The table below lists the change in volume per atom and distance to the site's neighbours of 18 point defects in crystals that contain germanium, calculated with PBE in GPAW.

\begin{tabular}{lrrrr}
\hline
crystal & crystal structure & defect & change in volume (\%) & mean distance to neighbours (Å) \\
\hline
NiIrGe & P4/nmm & 25\% Co & 0.17 & 2.590 \\
Si5Ge8Sn3 & Pmm2 & Ga-doped, cell of 32 atoms & 0.35 & 2.496 \\
Ge & P6\_3/mmc & 12.5\% Ga, −3\% biaxial strain in the (0001) plane & 1.21 & 2.484 \\
Si3Ge & P3 & As-doped, cell of 36 atoms & 0.03 & 2.478 \\
SiGe2Sn & P3m1 & Ga-doped, cell of 36 atoms & 0.17 & 2.534 \\
Si4Ge3C & P-43m & 6.25\% Al & 0.45 & 2.083 \\
GeSn & wurtzite & 12.5\% Sb & 3.51 & 2.885 \\
Si3Ge4C & Pm & 12.5\% Sb & 3.49 & 2.610 \\
Si4Ge & Cm & 16.7\% Ga & 0.20 & 2.428 \\
TiNbSiGe & Pmmm & 25\% Ta & -0.08 & 2.858 \\
Si7Ge & P-43m & P-doped, cell of 64 atoms & -0.63 & 2.366 \\
Ge5Sn3 & P3m1 & 8.33\% In & -0.03 & 2.682 \\
SiGe2 & Pm & As-doped, cell of 24 atoms & 1.02 & 2.505 \\
SiGe5Sn2 & P3m1 & Sb-doped, cell of 32 atoms & 0.44 & 2.675 \\
Si4GeC3 & Cm & 16.7\% As & 8.57 & 2.414 \\
NiPdGe & P4/nmm & 25\% Fe & -1.64 & 2.839 \\
SiGe5 & R3 & Ga-doped, cell of 24 atoms & 0.54 & 2.478 \\
Si3Ge5 & Cm & P-doped, cell of 32 atoms & -0.35 & 2.419 \\
\hline
\end{tabular}

Sorting by change in volume per atom does not bring the distances to the site's neighbours into any recognisable pattern. Averaged over the 3 crystals that contain carbon, the distance to the site's neighbours is 2.369 Å, against 2.581 Å for the rest.